### Calculation of defect formation energy, maximum shift of a host atom and outward shift of the neighbours for palladium vacancies

Listed below are the defect formation energy, maximum shift of a host atom and outward shift of the neighbours of 10 palladium vacancies. All values were calculated at the MACE-MPA-0 level, with MACE 0.3.16 used throughout.

```
crystal   crystal structure                                                                   defect  defect formation energy (eV)  max. shift of a host atom (Å)  mean outward shift of neighbours (Å)
AuPd                   R-3m  Pd vacancy, +0.75% biaxial strain in the (0001) plane, cell of 31 atoms                         1.069                           0.05                                   0.0
PdS2                      –                                      Pd vacancy, sheet, cell of 23 atoms                         1.158                           0.11                                   0.0
MgPd              CsCl type                                             Pd vacancy, cell of 31 atoms                         0.098                           0.04                                   0.0
NiPd                   C2/m                    Pd vacancy (next to 10 Ni and 2 Pd), cell of 23 atoms                         1.631                           0.08                                   0.0
LiGa2Pd             Heusler                                             Pd vacancy, cell of 31 atoms                         2.039                           0.13                                  -0.1
CaPdPb                P-62m                     Pd vacancy (next to 3 Ca and 6 Pb), cell of 26 atoms                         1.099                           0.12                                   0.0
PdPtSiGe             Pmc2_1                                             Pd vacancy, cell of 31 atoms                         1.645                           0.24                                  -0.1
PdS               NiAs type     Pd vacancy, +2% biaxial strain in the (0001) plane, cell of 35 atoms                        -0.133                           0.12                                   0.0
SrPd2As2             P4/nmm                               Pd vacancy (4-fold site), cell of 29 atoms                         1.101                           0.11                                   0.0
Pd5PtSi3               Amm2                               Pd vacancy (site 2 of 3), cell of 35 atoms                         1.418                           0.25                                  -0.1
```

- The defect formation energy ranges from -0.133 eV for the Pd vacancy in PdS to 2.039 eV for the Pd vacancy in LiGa2Pd.
- The defect formation energy and the outward shift of the neighbours are found to change in opposite directions in most cases.
- The Pd vacancy in NiPd goes against this: its defect formation energy is higher than that of the Pd vacancy in Pd5PtSi3 (1.631 eV against 1.418 eV), yet its outward shift of the neighbours is larger (0.0 Å against -0.1 Å).